Calculated substitution energy, maximum gap near the Fermi level and maximum atomic spin moment of copper-doped crystals

We calculated the substitution energy, maximum gap near the Fermi level and maximum atomic spin moment of 10 copper-doped crystals with PBEsol, using VASP 6.6.1, and collected the results in the table below.

| crystal | crystal structure | defect | substitution energy (eV) | max. gap near the Fermi level (eV) | max. spin moment of an atom (μB) |
|---|---|---|---|---|---|
| NiO | R-3m | Cu-doped, cell of 28 atoms | 0.47 | 0.22 | 1.26 |
| MgZnCdO3 | P2_1/m | Cu-doped, cell of 24 atoms | 1.34 | 0.49 | 0.54 |
| ZnAl2O4 | Cmcm | Cu-doped, cell of 42 atoms | 2.09 | 2.32 | 0.59 |
| CdSnO3 | Pnma | Cu-doped, cell of 40 atoms | 2.21 | 0.32 | 0.57 |
| MgZn2O3 | R3 | Cu-doped, cell of 24 atoms | 2.70 | 0.77 | 0.59 |
| MgZn3O4 | P3m1 | Cu-doped, cell of 32 atoms | 5.08 | 0.54 | 0.58 |
| Mg5ZnO6 | Cmmm | Cu-doped, cell of 48 atoms | 5.10 | 2.02 | 0.59 |
| Mg3Zn5O8 | Pm | Cu-doped, cell of 32 atoms | 5.10 | 0.75 | 0.57 |
| Mg3B2O6 | Pnnm | Cu-doped, cell of 44 atoms | 5.12 | 3.33 | 0.58 |
| MgZnO2 | P4/mmm | Cu-doped, cell of 32 atoms | 5.18 | 0.89 | 0.60 |

The range of maximum atomic spin moment runs from 0.54 μB for Cu-doped MgZnCdO3 up to 1.26 μB for Cu-doped NiO. The maximum gap near the Fermi level does not follow the maximum atomic spin moment in any clear way. The mean maximum atomic spin moment is 0.58 μB among the 7 crystals that contain magnesium and 0.81 μB among the others. The maximum atomic spin moment of Cu-doped MgZn3O4 (0.58 μB) is close to that of Cu-doped Mg5ZnO6 (0.59 μB). Their maximum gap near the Fermi level, however, differs clearly, at 0.54 eV against 2.02 eV. Each defect is neutral, and any atom that is added or removed comes from or goes to the pure element.